Computed lattice parameter a, net spin moment per atom and formation energy for crystals of space group P4/mbm that contain palladium

We calculated the lattice parameter a, net spin moment per atom and formation energy of 7 crystals of space group P4/mbm that contain palladium. The method was PBE+U, and the runs were done in VASP 6.6.1. One column is different. The mean atomic mass comes from the formula, not from the calculations.

```
crystal    a (Å)  mean atomic mass (u)  net moment per atom (μB)  formation energy (eV/atom)
Gd2Pd2Bi    7.83                147.26                     2.946                       -0.84
Gd2Pd2Pb    7.96                146.91                     2.932                       -0.79
Gd2Pd2Sn    7.82                129.21                     2.922                       -0.87
Gd2InPd2    7.80                128.43                     0.000                       -0.81
Gd2CdPd2    7.81                127.95                     2.990                       -0.75
Eu2Pd2Sn    7.64                127.09                     2.848                       -0.66
BaGd2PdO5   6.67                 70.92                     1.556                       -3.02
```

In the table, Gd2Pd2Pb has the largest lattice parameter a. That value is 7.96 Å. At the other end sits BaGd2PdO5, with 6.67 Å. The lattice parameter a and the mean atomic mass tend to move together. A larger lattice parameter a usually comes with a higher mean atomic mass. There can be exceptions. Not every pair follows this. For Gd2Pd2Pb, the lattice parameter a is 7.96 Å, above the 7.83 Å of Gd2Pd2Bi. But the mean atomic mass of Gd2Pd2Pb is 146.91 u, which is lower than the 147.26 u of Gd2Pd2Bi.